For each of 8 crystals of space group Im-3m, the table lists the formation energy, volume per atom and density. These are computed values, obtained with PBEsol as implemented in VASP.

| crystal | formation energy (eV/atom) | volume per atom (Å³) | density (g/cm³) |
|---|---|---|---|
| Ti4Co7Ge6 | -0.593 | 12.71 | 7.993 |
| Ga7Pt3 | -0.543 | 16.83 | 10.591 |
| Ca3Au8 | -0.497 | 21.56 | 11.874 |
| Ca3Ag8 | -0.224 | 21.33 | 6.959 |
| TiMo7 | -0.092 | 15.28 | 9.774 |
| Ca3Cu8 | -0.090 | 16.35 | 5.803 |
| Mg4Tl3Ag | -0.082 | 21.88 | 7.761 |
| NiRu7 | 0.599 | 13.38 | 11.886 |

No crystal in the table exceeds the volume per atom of Mg4Tl3Ag, which is 21.88 Å³, and none falls below that of Ti4Co7Ge6, which is 12.71 Å³. The density does not follow the volume per atom in any clear way here. We compute the density as the mean atomic mass divided by the volume per atom. The units are u for the mass and Å³ for the volume, and the factor 1.6605 turns the result into g/cm³. Going down a group in the series Ca3Cu8 16.35 Å³, Ca3Ag8 21.33 Å³, Ca3Au8 21.56 Å³, the volume per atom increases at every step. Compare Ca3Au8 and Mg4Tl3Ag. Their volume per atom is close (21.56 Å³ against 21.88 Å³), their density is not (11.874 g/cm³ against 7.761 g/cm³).